# Data for crystals of two elements: net spin moments per atom

The following table contains calculated values of the net spin moments per atom for 10 crystals of two elements. The calculations were carried out in PySCF with PBE. Prior to these calculations, all structures were relaxed with PBEsol. It should be noted that the mean atomic mass is taken from the formula rather than from the calculations.

| crystal | net moment per atom (μB) | mean atomic mass (u) |
|---|---|---|
| GdIn (CsCl type) | 3.6 | 136.0 |
| NdS (rock salt) | 1.8 | 88.2 |
| GdPd3 (Cu3Au type) | 1.8 | 119.1 |
| DyAs (rock salt) | 2.6 | 118.7 |
| Co3Ge2 (P-6m2) | 0.4 | 64.4 |
| Ni2Pd (P-6m2) | 0.6 | 74.6 |
| EuS (rock salt) | 3.5 | 92.0 |
| Gd2O3 (P6/mmm) | 2.8 | 72.5 |
| FeN (rock salt) | 0.0 | 34.9 |
| CoF3 (ReO3 type) | 0.8 | 29.0 |

The smallest net spin moment per atom is obtained for FeN, with 0.0 μB, and the largest for GdIn, with 3.6 μB. For most entries, a higher mean atomic mass is accompanied by a larger net spin moment per atom. This does not hold for GdPd3 and Gd2O3. The mean atomic mass of GdPd3 is higher (119.1 u against 72.5 u), but its net spin moment per atom is smaller (1.8 μB against 2.8 μB).